# Minimum direct gaps across crystals that contain phosphorus

Below are minimum direct gaps of 10 crystals that contain phosphorus. None of the values is measured. They were computed in Quantum ESPRESSO with PBEsol. These calculations start from structures relaxed with LDA. Mean atomic mass comes from the chemical formula, not from the calculations.

```
crystal,structure,minimum direct gap (eV),mean atomic mass (u)
Al3AsP2,Imm2,1.429,36
Al3GaAsP3,R3m,1.723,40
Al2InP3,I-4m2,1.665,44
Al3As2P,Imm2,1.439,44
Ga3AsP2,Imm2,1.486,58
Ga3As2P,Imm2,1.038,65
In3AsP2,I-4m2,0.322,80
In3AsP2,Imm2,0.321,80
Ba2PCl,R-3m,0.914,85
Cs4VTlP4,I222,0.253,91
```

The trend is negative. A larger minimum direct gap usually comes with a lower mean atomic mass. Al2InP3 goes against this trend. Its minimum direct gap is larger than that of Al3AsP2, 1.665 eV against 1.429 eV. Yet its mean atomic mass is higher, 44 u against 36 u.

The series Al3AsP2 1.429 eV, Ga3AsP2 1.486 eV, In3AsP2 (Imm2) 0.321 eV changes one element, moving down its group. The minimum direct gap rises at some steps and falls at others. The 4 crystals that contain aluminium have a mean minimum direct gap of 1.564 eV. The others average 0.722 eV. Al3GaAsP3 has the largest minimum direct gap in the table: 1.723 eV. Cs4VTlP4 has the smallest: 0.253 eV.